For 6 single layers that contain tellurium, the following table gives the in-plane Young's modulus and mean nearest-neighbour distance. All values were calculated with PBE, using VASP.

```
crystal    in-plane Young's modulus (N/m)  mean nearest-neighbour distance (Å)
SnSb2Te4                               72                                 3.09
BiPTe2Se                               69                                 2.88
BiAsTe2S                               62                                 2.85
TaMoTe4                                61                                 2.76
BiAsTeSe2                              57                                 2.82
NbMoTe4                                55                                 2.78
```

Looking down the column for mean nearest-neighbour distance, we find the largest value for SnSb2Te4 (3.09 Å) and the smallest for TaMoTe4 (2.76 Å). By and large, in-plane Young's modulus and mean nearest-neighbour distance rise together in this table, with a higher in-plane Young's modulus usually meaning a larger mean nearest-neighbour distance. The tendency has exceptions. One is TaMoTe4, which has a higher in-plane Young's modulus than BiAsTeSe2 (61 N/m against 57 N/m) but a mean nearest-neighbour distance of 2.76 Å, smaller than the 2.82 Å of BiAsTeSe2.